Calculated with LDA in Quantum ESPRESSO, the volume per atom and band gap of 13 crystals that contain sulfur are listed here.

```
crystal,volume per atom (Å³),band gap (eV)
KLiS (half-Heusler),24.212,2.850
MgCd4SeS4 (I-4m2),23.947,1.056
ZnHg6S7 (I-4m2),23.697,0.000
CdSn3Se2S2 (R-3m),23.226,0.000
HgPbS2 (R-3m),22.135,0.000
WTeS (F-43m),21.357,0.000
Zn2GeSe2S2 (P-42m),21.280,1.492
Mo2Te2SeS (P3m1),20.784,0.296
ReTeS (P6_3mc),19.691,0.000
NbS2 (P6_3/mmc),18.349,0.000
PtS2 (CdI2 type),16.499,0.000
NiS (zinc blende),14.878,0.000
LiBS2 (I-42d),14.048,2.049
```

The volume per atom is largest for KLiS and smallest for LiBS2. No clear link between volume per atom and band gap appears here. Band gaps calculated with LDA are usually smaller than measured ones.